For 13 crystals that contain antimony, the table gives the Grüneisen parameter and basal-plane thermal expansion coefficient at 300 K as obtained from PET-OMAD-S calculations carried out with UPET.

```
crystal    structure  Grüneisen parameter at 300 K  basal-plane thermal expansion coefficient at 300 K (×10⁻⁶/K)
NaSbN2          R-3m                          1.21                                                           9.0
InBSbN           R3m                          1.21                                                           7.8
B2SbAs           R3m                          0.79                                                           6.2
Al4Sb3As        P3m1                          0.34                                                           6.9
K3Sb        P6_3/mmc                          1.61                                                          36.5
B3SbAs2        I-4m2                          0.73                                                           3.2
Al2SbAs          R3m                          0.44                                                           4.2
NaLi5Sb2        P3m1                          1.07                                                          23.5
LiSbTe2         R-3m                          2.00                                                          37.5
Ga4SbAs2P        R3m                          0.71                                                           7.0
GaInSb2         P3m1                          0.30                                                           8.6
Ga2BSb3         P3m1                          0.73                                                           7.8
BaLiSb      P6_3/mmc                          1.37                                                          22.9
```

- If the crystals are compared in pairs, the one with the larger Grüneisen parameter mostly has the larger basal-plane thermal expansion coefficient at 300 K too.
- B2SbAs and GaInSb2 go against this trend. B2SbAs has the larger Grüneisen parameter of the two (0.79 against 0.30), yet its basal-plane thermal expansion coefficient at 300 K, 6.2 ×10⁻⁶/K, is smaller than that of GaInSb2, 8.6 ×10⁻⁶/K.
- A further exception is found for B3SbAs2 and Al4Sb3As. The Grüneisen parameter of B3SbAs2 is larger (0.73 against 0.34), yet its basal-plane thermal expansion coefficient at 300 K is smaller (3.2 ×10⁻⁶/K against 6.9 ×10⁻⁶/K).
- If we separate the 3 crystals that contain lithium from the others, their mean Grüneisen parameter is 1.48 against 0.81.
- The largest Grüneisen parameter in the table belongs to LiSbTe2 (2.00), the smallest to GaInSb2 (0.30).